Calculated density and mean nearest-neighbour distance for crystals of space group R-3m that contain selenium

Listed are 15 crystals of space group R-3m that contain selenium with their density and mean nearest-neighbour distance, as calculated with PET-MAD-S 1.6 in UPET 0.3.1. The mean atomic mass is derived from the formula rather than computed.

```json
[
  {"crystal": "Cs2CdSe2O6", "density (g/cm³)": 5.10, "mean atomic mass (u)": 57, "mean nearest-neighbour distance (Å)": 2.036},
  {"crystal": "NaInSe2", "density (g/cm³)": 5.11, "mean atomic mass (u)": 74, "mean nearest-neighbour distance (Å)": 2.833},
  {"crystal": "ZrTiSe4", "density (g/cm³)": 5.97, "mean atomic mass (u)": 76, "mean nearest-neighbour distance (Å)": 2.636},
  {"crystal": "AgAsSe2", "density (g/cm³)": 6.57, "mean atomic mass (u)": 85, "mean nearest-neighbour distance (Å)": 2.759},
  {"crystal": "NaLuSe2", "density (g/cm³)": 6.06, "mean atomic mass (u)": 89, "mean nearest-neighbour distance (Å)": 2.860},
  {"crystal": "ScTlSe2", "density (g/cm³)": 6.45, "mean atomic mass (u)": 102, "mean nearest-neighbour distance (Å)": 2.871},
  {"crystal": "Sn4TeSe3", "density (g/cm³)": 6.08, "mean atomic mass (u)": 105, "mean nearest-neighbour distance (Å)": 3.045},
  {"crystal": "ZnPbSe2", "density (g/cm³)": 7.55, "mean atomic mass (u)": 108, "mean nearest-neighbour distance (Å)": 2.795},
  {"crystal": "HgSnSe2", "density (g/cm³)": 7.81, "mean atomic mass (u)": 119, "mean nearest-neighbour distance (Å)": 2.931},
  {"crystal": "CdPbSe2", "density (g/cm³)": 7.61, "mean atomic mass (u)": 119, "mean nearest-neighbour distance (Å)": 2.916},
  {"crystal": "SnPbSe2", "density (g/cm³)": 7.03, "mean atomic mass (u)": 121, "mean nearest-neighbour distance (Å)": 3.042},
  {"crystal": "SnPb4Se5", "density (g/cm³)": 7.63, "mean atomic mass (u)": 134, "mean nearest-neighbour distance (Å)": 3.071},
  {"crystal": "HgPbSe2", "density (g/cm³)": 8.85, "mean atomic mass (u)": 141, "mean nearest-neighbour distance (Å)": 2.949},
  {"crystal": "TlBiSe2", "density (g/cm³)": 7.87, "mean atomic mass (u)": 143, "mean nearest-neighbour distance (Å)": 3.047},
  {"crystal": "Bi4TeSe3", "density (g/cm³)": 8.47, "mean atomic mass (u)": 150, "mean nearest-neighbour distance (Å)": 3.081}
]
```

Bi4TeSe3 has the largest mean nearest-neighbour distance in the table, 3.081 Å. The smallest mean nearest-neighbour distance, 2.036 Å, belongs to Cs2CdSe2O6. Crystals with a higher mean atomic mass mostly have a larger mean nearest-neighbour distance. One exception is HgSnSe2 compared with Sn4TeSe3: its mean atomic mass is higher (119 u against 105 u), but its mean nearest-neighbour distance is smaller (2.931 Å against 3.045 Å). Replacing one element by the next in its group raises the mean nearest-neighbour distance each time: ZnPbSe2 2.795 Å, CdPbSe2 2.916 Å, HgPbSe2 2.949 Å.